Calculated maximum atomic spin moment and maximum gap near the Fermi level of point defects in crystals that contain silicon

This table covers 12 point defects in crystals that contain silicon. The columns give maximum atomic spin moment and maximum gap near the Fermi level, calculated with PBE in CP2K.

```
crystal    crystal structure                                                                 defect  max. spin moment of an atom (μB)  max. gap near the Fermi level (eV)
Si3N4                   P31c                             Si vacancy (site 2 of 2), cell of 27 atoms                               1.0                               3.413
Si4SN4O                   Cm                              N vacancy (site 1 of 2), cell of 29 atoms                               0.4                               1.284
TiPtSi          half-Heusler                                                               12.5% Mn                               3.9                               0.285
SiO2                      C2                                                                6.25% N                               0.9                               4.402
Si2GeN4                   Pm                                              S-doped, cell of 28 atoms                               0.4                               1.319
Si3SnO8                 C2/m                                                                6.25% N                               1.0                               1.379
HfSiC2                   R3m  Sb-doped, +2.25% biaxial strain in the (0001) plane, cell of 28 atoms                               0.2                               1.089
Si3Ge3N8                  R3                                              C-doped, cell of 28 atoms                               0.8                               1.241
Si3SnC4                 P3m1   Sc-doped, +1.5% biaxial strain in the (0001) plane, cell of 32 atoms                               0.2                               1.806
TiSiO4                 F-43m                                                                 25% Al                               0.1                               4.044
HfSi2SnO8               Cmm2                                              N-doped, cell of 24 atoms                               0.9                               1.263
HfSiO4              I4_1/amd                                                                 25% Nb                               1.0                               2.996
```

Here the maximum atomic spin moment says little about the maximum gap near the Fermi level. No clear trend is seen. The maximum gap near the Fermi level is largest for SiO2 with 6.25% N (4.402 eV) and smallest for TiPtSi with 12.5% Mn (0.285 eV).